Crystals of two elements and their calculated density, maximum zone-centre phonon frequency without LO shift and mean nearest-neighbour distance

The following table gives the calculated density, maximum zone-centre phonon frequency without LO shift and mean nearest-neighbour distance for each of 8 crystals of two elements. All values were obtained with SCAN in VASP.

| crystal | density (g/cm³) | max. phonon at Γ, no LO shift (cm⁻¹) | mean nearest-neighbour distance (Å) |
|---|---|---|---|
| CdAu3 (Cu3Au type) | 16.57 | 145 | 2.92 |
| NiSi (CsCl type) | 6.64 | 174 | 2.42 |
| ZnO (rock salt) | 6.96 | 237 | 2.13 |
| TaN (rock salt) | 15.38 | 377 | 2.19 |
| BeTe (zinc blende) | 5.06 | 468 | 2.44 |
| InN (zinc blende) | 6.88 | 487 | 2.16 |
| Cu2O (Pn-3m) | 6.23 | 665 | 1.84 |
| Cu3N (ReO3 type) | 6.29 | 690 | 1.89 |

On the whole, crystals with a larger mean nearest-neighbour distance have a lower maximum zone-centre phonon frequency without LO shift. The tendency does not hold in every case. Compare BeTe and ZnO: the former has the larger mean nearest-neighbour distance (2.44 Å against 2.13 Å), but its maximum zone-centre phonon frequency without LO shift is higher (468 cm⁻¹ against 237 cm⁻¹).